Below are calculated change in volume per atom and density of states near the Fermi level for 20 point defects in crystals that contain silicon. The method throughout is PBEsol, and the code is VASP 6.6.1.

| crystal | crystal structure | defect | change in volume (%) | DOS within 0.4 eV of the Fermi level (states/eV per atom) |
|---|---|---|---|---|
| WMoSi4 | Cmme | 4.17% Ge | 0.46 | 0.13 |
| Ta2WSi6 | C222 | 16.7% Sn | 7.29 | 0.27 |
| CoNi3Si8 | Cmmm | As-doped, cell of 24 atoms | 1.89 | 0.25 |
| Ti3TaSi4 | Pmmm | 12.5% As | 2.07 | 0.57 |
| MoSiC2 | P-4m2 | Nb-doped, cell of 32 atoms | 0.50 | 0.63 |
| Pd2Si | P-62m | Bi-doped, cell of 27 atoms | 4.36 | 0.18 |
| NbSi2 | P6_422 | 16.7% As | 1.65 | 0.31 |
| TaSiC2 | P3m1 | 25% In | 2.08 | 0.25 |
| Ti2WMoSi4 | Pmm2 | Pb-doped, cell of 32 atoms | 2.83 | 0.51 |
| HfNi2Si2 | I4/mmm | Co-doped, cell of 25 atoms | -0.12 | 0.56 |
| HfTiSi2 | P2_1/m | 25% Sc, −0.8% biaxial strain in the (001) plane | 0.54 | 0.40 |
| Si2GeC | Cm | As-doped, cell of 24 atoms | -0.23 | 0.22 |
| NiSi | Pmmn | 25% Al | 1.62 | 0.22 |
| Pd2SiGe | Pmn2_1 | 12.5% In | 1.05 | 0.27 |
| PdPtSi2 | P2_1/m | 25% Ge | 2.21 | 0.26 |
| Si3GeC2 | Imm2 | 25% N | -0.33 | 0.16 |
| NiSi2 | fluorite | 12.5% Co | -1.03 | 0.25 |
| Ni3W2Si | P6_3/mmc | 25% Nb | 1.87 | 1.03 |
| TiSi | Cmmm | 12.5% Hf | 2.75 | 0.58 |
| ZrTi2TaSi8 | Pmm2 | 6.25% Sb | 3.22 | 0.40 |

In this table, the change in volume per atom and the density of states near the Fermi level show no clear relation to each other.